Table of work function, density of states near the Fermi level and surface energy for films that contain molybdenum

The table below lists the work function, density of states near the Fermi level and surface energy of 7 films that contain molybdenum. All values were calculated with PBE in CP2K.

| crystal | crystal structure | film | work function (eV) | DOS within 0.2 eV of the Fermi level (states/eV per atom) | surface energy (J/m²) |
|---|---|---|---|---|---|
| MoSiO4(100) | Cmmm | 9.5 Å | 6.2 | 0.2 | 1.3 |
| IrMoO5(010) | Amm2 | 9.9 Å | 5.3 | 0.3 | 0.7 |
| W5Mo(010) | Cmmm | 9.0 Å | 4.9 | 0.7 | 3.3 |
| NbMo(010) | Cmmm | 9.1 Å | 4.7 | 1.0 | 2.5 |
| WMoSi4(100) | C2/m | 15.7 Å | 4.5 | 0.3 | 2.4 |
| RuMoP(10-10) | P-62m | 5.2 Å | 4.0 | 1.2 | 2.5 |
| RbRuMoAs2(100) | I-4m2 | 7.8 Å | 3.8 | 1.0 | 1.1 |

The density of states near the Fermi level and the work function tend to run in opposite directions here. Where the density of states near the Fermi level is higher, the work function is mostly smaller. Compare W5Mo(010) with WMoSi4(100): the density of states near the Fermi level of W5Mo(010) is higher (0.7 states/eV per atom against 0.3 states/eV per atom), while its work function is larger (4.9 eV against 4.5 eV). This runs against the tendency. Among these crystals the density of states near the Fermi level is highest for RuMoP(10-10) and lowest for MoSiO4(100), with values of 1.2 states/eV per atom and 0.2 states/eV per atom.